**Crystals of four elements: band gap and mean nearest-neighbour distance**

For 8 crystals of four elements, the following table gives the band gap and mean nearest-neighbour distance as calculated with r2SCAN in VASP.

| crystal | structure | band gap (eV) | mean nearest-neighbour distance (Å) |
|---|---|---|---|
| LaNi2B2C | I4/mmm | 0.00 | 1.897 |
| Si4GePb2C5 | Cm | 0.00 | 1.991 |
| In3SbAsN | Cm | 0.00 | 2.397 |
| Zn3Sn2Se4S | Cm | 0.00 | 2.543 |
| AlIn6As5P2 | Cm | 0.62 | 2.547 |
| HfTiMo2Si4 | Pmm2 | 0.00 | 2.570 |
| MgZnCd3Te5 | R3m | 1.35 | 2.768 |
| RbScPBr | R3m | 2.42 | 2.882 |

The mean nearest-neighbour distance is largest for RbScPBr, at 2.882 Å, and smallest for LaNi2B2C, at 1.897 Å. The table shows a general tendency for the mean nearest-neighbour distance to increase along with the band gap, although not in every case. AlIn6As5P2 and HfTiMo2Si4 go against this tendency: AlIn6As5P2 has the larger band gap (0.62 eV against 0.00 eV), yet its mean nearest-neighbour distance is smaller (2.547 Å against 2.570 Å).